**Films that contain tellurium and their calculated electron affinity and minimum direct gap**

Calculations with VASP at the r2SCAN+D4 level supply the electron affinity and minimum direct gap of the 7 films that contain tellurium assembled in the table. The structures had been optimised beforehand with PBE, a different method from that of the present calculations.

| crystal | crystal structure | film | electron affinity (eV) | minimum direct gap (eV) |
|---|---|---|---|---|
| MgTe(10-10) | wurtzite | 16.0 Å | 3.130 | 3.0 |
| MgCd2Te3(11-20) | P3m1 | 9.3 Å | 3.647 | 2.1 |
| Zn4HgTeSe4(100) | Imm2 | 4.2 Å | 3.724 | 2.0 |
| Cd2HgTe3(100) | I-4m2 | 4.7 Å | 3.783 | 1.7 |
| Li2Ga2TeSe3(11-20) | – | 8 Å, Te at the surface | 4.349 | 1.6 |
| Cd3Te2Se(010) | Imm2 | 20.6 Å | 4.335 | 1.3 |
| Ag2Te(010) | P2_1/c | 6.8 Å | 4.036 | 1.0 |

Of the crystals in the table, Li2Ga2TeSe3(11-20) has the largest electron affinity, at 4.349 eV, while MgTe(10-10) has the smallest, at 3.130 eV. On the whole, the minimum direct gap and the electron affinity move in opposite directions: where the minimum direct gap is larger, the electron affinity is usually smaller.

One departure from the trend concerns Li2Ga2TeSe3(11-20) and Ag2Te(010). Although the minimum direct gap of Li2Ga2TeSe3(11-20) is larger, at 1.6 eV compared with 1.0 eV, its electron affinity is larger, 4.349 eV against 4.036 eV. Those 3 crystals in the table that contain selenium show a mean electron affinity of 4.136 eV, the rest one of 3.649 eV.